### A table of sheets that contain iodine with their energy above the bulk, layer spacing and band gap

In this exercise we examine 8 sheets that contain iodine. The table reports their energy above the bulk, layer spacing and band gap, each calculated with PBE+D3(BJ) as implemented in GPAW 26.7.0.

| crystal | form | energy above the bulk (J/m²) | layer spacing (Å) | band gap (eV) |
|---|---|---|---|---|
| YIO | 2 layers | 0.305 | 9.14 | 3.49 |
| SbI3 | 2 layers | 0.221 | 6.87 | 2.10 |
| Ga2Te2ICl | 2 layers | 0.237 | 7.29 | 1.63 |
| Y2C2IBr | 2 layers | 0.268 | 10.11 | 0.00 |
| MgIBr | 3 layers | 0.220 | 6.54 | 3.32 |
| HgI2 | 3 layers | 0.236 | 6.22 | 1.37 |
| Sb2IBrO2 | 2 layers | 0.320 | 8.67 | 1.07 |
| SbAsI6 | 2 layers | 0.231 | 6.76 | 1.98 |

The largest layer spacing in the table belongs to Y2C2IBr (10.11 Å), the smallest to HgI2 (6.22 Å). A higher energy above the bulk is generally accompanied by a larger layer spacing in this table. Consider, as a counterexample, HgI2 and SbI3. The energy above the bulk is 0.236 J/m² for HgI2 and 0.221 J/m² for SbI3, whereas the layer spacing is 6.22 Å and 6.87 Å, so the layer spacing of HgI2 is smaller despite its higher energy above the bulk.